Calculated values of densities for 19 crystals of space group P4mm follow. Method: PBEsol. Program: VASP. The mean atomic mass is taken from the formula, not from any calculation.

\begin{tabular}{lrr}
\hline
crystal & density (g/cm³) & mean atomic mass (u) \\
\hline
MnFeCo3Pt3 & 14.382 & 109.1 \\
TaV2MoGe2 & 9.924 & 87.3 \\
Mn3Co3Sn2 & 9.154 & 72.4 \\
Fe7Co4Ni3 & 8.681 & 57.3 \\
HfTi2NbN4 & 8.614 & 52.9 \\
TiSnPb2O6 & 8.534 & 67.7 \\
Cu4SnAs & 8.454 & 74.6 \\
Nb2SnPb3O9 & 8.233 & 71.3 \\
Fe4AsP & 7.896 & 54.9 \\
CoPt2RuSi8 & 7.286 & 64.6 \\
MnZn2Al2Ni3 & 7.254 & 52.0 \\
Al5Ni3CuRu & 6.421 & 47.6 \\
La2Al6CuAu & 5.863 & 70.0 \\
BaSrTi2O6 & 5.628 & 41.7 \\
Ti3Al11W2 & 5.520 & 50.5 \\
ScTiN2 & 4.928 & 30.2 \\
ScNiO3 & 4.813 & 30.3 \\
Li4Mn4As3P & 4.629 & 41.9 \\
Li2Fe2CS & 4.256 & 28.3 \\
\hline
\end{tabular}

Mean atomic mass and density tend to rise together: a higher mean atomic mass mostly means a higher density. Against this, La2Al6CuAu has a higher mean atomic mass than HfTi2NbN4 (70.0 u against 52.9 u) but a lower density (5.863 g/cm³ against 8.614 g/cm³).

Density is mean atomic mass over volume per atom. For La2Al6CuAu the volume per atom is 19.83 Å³, for HfTi2NbN4 only 10.20 Å³, so La2Al6CuAu is less dense despite its heavier atoms. Of the crystals, 4 contain cobalt. Their mean density is 9.876 g/cm³, against 6.731 g/cm³ for the rest. The highest density belongs to MnFeCo3Pt3 (14.382 g/cm³), the lowest density to Li2Fe2CS (4.256 g/cm³).